# Crystals that contain hafnium, calculated minimum optical phonon frequency and maximum zone-centre phonon frequency without LO shift

The minimum optical phonon frequency and maximum zone-centre phonon frequency without LO shift of 18 crystals that contain hafnium were calculated with PET-MAD-S 1.6 in UPET and are listed below.

| crystal | min. optical phonon at Γ (cm⁻¹) | max. phonon at Γ, no LO shift (cm⁻¹) |
|---|---|---|
| HfBe2 (P6/mmm) | 381.3 | 582.80 |
| HfTi2TaN4 (Pmm2) | 148.6 | 695.82 |
| HfTaC2 (P4/mmm) | 125.8 | 609.42 |
| HfWC2 (P4/mmm) | 103.8 | 663.64 |
| Zr4HfTi3Si8 (Pm) | 102.2 | 419.18 |
| Zr2HfNb2N5 (R3m) | 84.6 | 530.89 |
| SrHfS3 (P3m1) | 79.9 | 353.75 |
| Zr3Hf3N8 (Imm2) | 78.5 | 803.73 |
| HfNbAlC (P-3m1) | 71.1 | 621.82 |
| Hf4TeSe2S5 (Cm) | 54.1 | 315.65 |
| HfV4C3 (P6_3/mmc) | 10.2 | 697.65 |
| Hf3Sb (P6_3/mmc) | -39.1 | 164.42 |
| HfMoSe5 (I4mm) | -47.1 | 291.95 |
| HfTa3WC5 (Imm2) | -47.5 | 633.17 |
| HfS2 (Pa-3) | -54.8 | 367.17 |
| Hf2TiTaN4 (I-4m2) | -73.9 | 543.26 |
| HfTaC2 (P-6m2) | -178.3 | 903.43 |
| BaHfAl2O6 (P4/mmm) | -230.4 | 882.28 |

No clear link between maximum zone-centre phonon frequency without LO shift and minimum optical phonon frequency is visible here. Range of the minimum optical phonon frequency: from -230.4 cm⁻¹ for BaHfAl2O6 to 381.3 cm⁻¹ for HfBe2. In the table of phonon frequencies, a negative value stands for an imaginary frequency. Such a mode indicates that the structure, as given, is not stable.